In this section we look at 7 films with (010) faces that contain germanium, whose surface energy and mean nearest-neighbour distance were calculated with r2SCAN in the unnamed plane-wave code and are given in the table below.

| crystal | crystal structure | film | surface energy (J/m²) | mean nearest-neighbour distance (Å) |
|---|---|---|---|---|
| Ti2SiGe(010) | C2/m | 7.3 Å | 1.69 | 2.6245 |
| Cu2GeSe3(010) | Cc | 17.9 Å | 0.42 | 2.3750 |
| HfPtGe2(010) | Pmn2_1 | 11.5 Å | 1.38 | 2.6075 |
| Pd2SiGe(010) | Pmc2_1 | 18.5 Å | 1.62 | 2.4462 |
| GdYGe2(010) | Amm2 | 4.3 Å | 1.69 | 2.7321 |
| Cu2GeS3(010) | Imm2 | 11.0 Å | 0.38 | 2.2056 |
| WMoSi3Ge(010) | Amm2 | 4.6 Å | 2.15 | 2.5255 |

In most cases, a crystal with a higher surface energy also has a larger mean nearest-neighbour distance, though this should be read as a tendency rather than a strict rule. WMoSi3Ge(010) is one case that doesn't fit. Its surface energy of 2.15 J/m² is higher than the 1.69 J/m² of Ti2SiGe(010). Its mean nearest-neighbour distance of 2.5255 Å is smaller than the 2.6245 Å of Ti2SiGe(010).